**Density, density of states near the Fermi level and band gap of crystals of space group P2**

Here 10 crystals of space group P2 appear with their density, density of states near the Fermi level and band gap, each computed with PBE using VASP.

| crystal | density (g/cm³) | DOS within 0.2 eV of the Fermi level (states/eV per atom) | band gap (eV) |
|---|---|---|---|
| BaCaAl7Ga | 3.22 | 0.25 | 0.0 |
| TiNbVSi6 | 4.78 | 0.30 | 0.0 |
| AlGaIn2As2N2 | 5.46 | 0.15 | 0.0 |
| HfVMoSi6 | 6.42 | 0.35 | 0.0 |
| TaNbVSi6 | 6.45 | 0.43 | 0.0 |
| GeSn | 6.65 | 0.45 | 0.0 |
| NbVWSi6 | 6.66 | 0.38 | 0.0 |
| TaVMoSi6 | 6.67 | 0.40 | 0.0 |
| TiVWGe6 | 8.59 | 0.47 | 0.0 |
| W5Mo3 | 15.62 | 0.51 | 0.0 |

A higher density tends to go with a higher density of states near the Fermi level. Compare NbVWSi6 with TaNbVSi6: NbVWSi6 has the higher density (6.66 g/cm³ versus 6.45 g/cm³) but the lower density of states near the Fermi level (0.38 states/eV per atom versus 0.43 states/eV per atom). Likewise, TaVMoSi6 shows a higher density than GeSn (6.67 g/cm³ versus 6.65 g/cm³) and still has a density of states near the Fermi level (0.40 states/eV per atom) that is lower than that of GeSn (0.45 states/eV per atom). W5Mo3 has the highest density in the table, 15.62 g/cm³, and BaCaAl7Ga the lowest, 3.22 g/cm³.